I calculated the defect formation energy and maximum shift of a host atom of 10 point defects in crystals that contain selenium with MACE-MPA-0 in MACE 0.3.16. The results are in the table.

| crystal | crystal structure | defect | defect formation energy (eV) | max. shift of a host atom (Å) |
|---|---|---|---|---|
| Zn3BeSeS3 | P3m1 | Se-on-S antisite (site 2 of 3), cell of 32 atoms | 0.323 | 0.097 |
| Ga2SeS | – | Se-on-S antisite, sheet, cell of 48 atoms | 0.083 | 0.108 |
| LaPd3Se4 | Pm-3n | Pd-on-Se antisite, cell of 32 atoms | 2.019 | 0.128 |
| Sn3Se2S | P-3m1 | S vacancy, cell of 23 atoms | 1.374 | 0.295 |
| GaSb3Te2Se4 | – | Sb vacancy (site 1 of 3), sheet, cell of 19 atoms | 1.480 | 0.307 |
| PtSnSe4 | – | Se vacancy (next to 1 Pt and 2 Sn), sheet, cell of 35 atoms | 1.020 | 0.307 |
| Cd4TeSe3 | P3m1 | Se vacancy (site 1 of 3), cell of 31 atoms | 2.765 | 0.840 |
| Zn4SeS3 | P3m1 | S vacancy (site 3 of 3), cell of 31 atoms | 3.937 | 0.848 |
| Zn2TeSe | P3m1 | Te interstitial, cell of 37 atoms | 2.119 | 1.359 |
| Zn3Hg2Se3S2 | R3m | Se vacancy (next to 1 Hg and 3 Zn), cell of 29 atoms | 2.261 | 1.538 |

There is a tendency for the defect formation energy to be higher in crystals whose maximum shift of a host atom is larger. Not every pair follows the tendency. The Se vacancy in PtSnSe4 has a larger maximum shift of a host atom than the Pd-on-Se antisite in LaPd3Se4 (0.307 Å against 0.128 Å), yet its defect formation energy of 1.020 eV is lower than the 2.019 eV of the Pd-on-Se antisite in LaPd3Se4. The Te interstitial in Zn2TeSe and the Se vacancy in Cd4TeSe3 do not fit the tendency either. With 1.359 Å, the maximum shift of a host atom of the Te interstitial in Zn2TeSe is larger than the 0.840 Å of the Se vacancy in Cd4TeSe3, but the defect formation energy of the Te interstitial in Zn2TeSe is lower, at 2.119 eV against 2.765 eV. The S vacancy in Zn4SeS3 has the highest defect formation energy in the table (3.937 eV). The lowest defect formation energy belongs to the Se-on-S antisite in Ga2SeS (0.083 eV). The defects are neutral, and their energies are for atoms exchanged with the pure elements.